Point defects in crystals that contain oxygen: calculated maximum atomic spin moment, change in volume per atom and distance to the site's neighbours

For 8 point defects in crystals that contain oxygen, the table lists the maximum atomic spin moment, change in volume per atom and distance to the site's neighbours as computed with PBEsol. I ran all calculations in the unnamed plane-wave code.

| crystal | crystal structure | defect | max. spin moment of an atom (μB) | change in volume (%) | mean distance to neighbours (Å) |
|---|---|---|---|---|---|
| LaCoO3 | R-3c | Fe-doped, cell of 40 atoms | 2.94 | 1.1 | 1.93 |
| LiLa2FeO6 | R-3 | Ru-doped, cell of 40 atoms | 2.23 | 2.0 | 1.93 |
| MgZnO2 | Cm | Cu-doped, cell of 32 atoms | 0.56 | -0.2 | 1.98 |
| BaTiO3 | R3m | N-doped, cell of 35 atoms | 0.52 | 0.7 | 2.00 |
| ZnO | wurtzite | 6.25% N | 0.26 | -0.1 | 1.93 |
| Ba2ScNbO6 | Fm-3m | Sr-doped, cell of 40 atoms | 0.15 | 4.1 | 2.31 |
| K3TaO8 | I-42m | Sr-doped, cell of 24 atoms | 0.10 | -1.3 | 2.51 |
| HfO2 | Pca2_1 | H-doped, cell of 24 atoms | 0.09 | -0.4 | 2.19 |

Across the table, the maximum atomic spin moment and the distance to the site's neighbours broadly move in opposite directions. An exception: Cu-doped MgZnO2 has a larger maximum atomic spin moment than ZnO with 6.25% N (0.56 μB against 0.26 μB), yet its distance to the site's neighbours of 1.98 Å is larger than the 1.93 Å of ZnO with 6.25% N. The maximum atomic spin moment ranges from 0.09 μB for H-doped HfO2 to 2.94 μB for Fe-doped LaCoO3.